Using PBEsol in the unnamed code, we obtain the formation energy, mean nearest-neighbour distance and density of 14 crystals of space group P6_3/mmc. The table below lists the results.

```
crystal  formation energy (eV/atom)  mean nearest-neighbour distance (Å)  density (g/cm³)
TiN                          -1.782                                 2.01             4.70
LiLaO2                       -2.754                                 1.94             4.22
CsYO2                        -2.516                                 2.39             5.25
MgSc2N                       -1.046                                 2.45             3.05
LiSnPb                       -0.130                                 3.09             7.20
In3Ag                         0.104                                 2.86             7.17
Zr2AlC                       -0.716                                 2.47             5.41
GaInGe                        0.143                                 2.76             6.46
RbYTe2                       -1.394                                 3.20             4.97
GeO2                         -1.520                                 1.72             2.77
MnRuGe                       -0.138                                 2.48             9.60
Hf3AlC2                      -0.847                                 2.37            10.84
Ni2Si                        -0.578                                 2.31             7.58
Sr3Ca                         0.012                                 4.07             2.55
```

In most cases, a crystal with a larger mean nearest-neighbour distance also has a higher formation energy. An exception is RbYTe2: its mean nearest-neighbour distance of 3.20 Å is larger than that of MnRuGe (2.48 Å), while its formation energy of -1.394 eV/atom is lower than that of MnRuGe (-0.138 eV/atom). The same happens for MgSc2N and Ni2Si. Here MgSc2N has the larger mean nearest-neighbour distance of the two, 2.45 Å against 2.31 Å for Ni2Si, and yet its formation energy is lower, at -1.046 eV/atom compared with -0.578 eV/atom. Sr3Ca has the largest mean nearest-neighbour distance in the table, 4.07 Å, and GeO2 has the smallest, 1.72 Å.